The table lists the maximum atomic spin moment, Fermi velocity and density of states near the Fermi level of 9 crystals of two elements, which we calculate with WC in FLEUR MaX-R8.1. Before these calculations, we relax the crystal structures with LDA.

```
crystal           max. spin moment of an atom (μB)  mean Fermi velocity (×10⁵ m/s)  DOS within 0.2 eV of the Fermi level (states/eV per atom)
Fe3Rh (R-3m)                                 2.536                            3.67                                                      0.925
Fe2Ni (I4/mmm)                               2.292                            3.38                                                      0.837
MnFe3 (R-3m)                                 1.922                            2.90                                                      1.171
FeRh (Cmmm)                                  2.718                            3.60                                                      1.333
Fe3Pt (R-3m)                                 2.661                            4.00                                                      0.767
Fe3Co (R-3m)                                 2.300                            3.61                                                      0.896
FeNi (R-3m)                                  2.201                            3.35                                                      1.056
TmZn (CsCl type)                             1.325                            0.88                                                      3.562
Fe3Pd (R-3m)                                 2.648                            3.72                                                      0.772
```

The Fermi velocity ranges from 0.88 ×10⁵ m/s for TmZn to 4.00 ×10⁵ m/s for Fe3Pt. A larger maximum atomic spin moment tends to go with a higher Fermi velocity in this set. An exception is FeRh, whose maximum atomic spin moment of 2.718 μB is larger than that of Fe3Rh (2.536 μB), while its Fermi velocity, 3.60 ×10⁵ m/s, is lower than that of Fe3Rh, 3.67 ×10⁵ m/s.